### Gap between filled and empty levels and maximum atomic spin moment in a set of point defects in crystals that contain tungsten

The table lists the gap between filled and empty levels and maximum atomic spin moment of 8 point defects in crystals that contain tungsten, calculated with HSE06 in VASP. Before these calculations, the structures were relaxed with a different method, r2SCAN.

```
crystal     crystal structure                             defect  gap between filled and empty levels (eV)  max. spin moment of an atom (μB)
NiWO4                    P2/c       Ni vacancy, cell of 23 atoms                                       0.0                             1.649
SrWO4                  I4_1/a          K-doped, cell of 24 atoms                                       0.0                             0.099
WO3                    P4/ncc         Ru-doped, cell of 32 atoms                                       0.8                             1.160
Cu2WP2Cl2                   –  Ta-doped, sheet, cell of 28 atoms                                       1.0                             0.178
HfWO5                      Cc         Ta-doped, cell of 28 atoms                                       1.8                             0.666
WSnO5                      C2         In-doped, cell of 28 atoms                                       2.2                             0.755
Sc3Al3WO12                 R3       Al vacancy, cell of 37 atoms                                       3.0                             0.695
MgWO4                    P2/c         Cu-doped, cell of 24 atoms                                       3.1                             0.799
```

Comparing the maximum atomic spin moment with the gap between filled and empty levels across the table reveals no clear pattern. The largest maximum atomic spin moment belongs to the Ni vacancy in NiWO4, at 1.649 μB, while K-doped SrWO4 has the smallest, at 0.099 μB.